Crystals of two elements: density, formation energy and mean nearest-neighbour distance

This table holds 12 crystals of two elements. The density, formation energy and mean nearest-neighbour distance shown for each were calculated with PET-OMat-S in UPET.

```
crystal,structure,density (g/cm³),formation energy (eV/atom),mean nearest-neighbour distance (Å)
W7Mo,P-4m2,17.529,0.11,2.611
PtRu,P4/mmm,16.792,0.08,2.742
CoIr,P4mm,16.313,0.05,2.562
AgRu,P4/mmm,11.009,0.66,2.666
CuPd3,Cu3Au type,10.956,-0.08,2.737
ThFe3,R-3m,10.520,-0.03,2.623
Bi3Sb,Fm-3m,10.098,0.23,3.420
Pd4S,P-42_1c,10.012,-0.18,2.360
WP2,C2/m,9.119,-0.37,2.404
Au2P3,C2/m,8.352,-0.15,2.283
TlBi,zinc blende,7.960,0.21,3.037
Al3Co4,I4/mmm,6.160,-0.25,2.454
```

No crystal in the table has a mean nearest-neighbour distance above that of Bi3Sb (3.420 Å) or below that of Au2P3 (2.283 Å). As a rule, where the formation energy is higher, the mean nearest-neighbour distance is larger too. There are exceptions, such as W7Mo and CuPd3: W7Mo has the higher formation energy (0.11 eV/atom against -0.08 eV/atom), yet its mean nearest-neighbour distance is smaller (2.611 Å against 2.737 Å).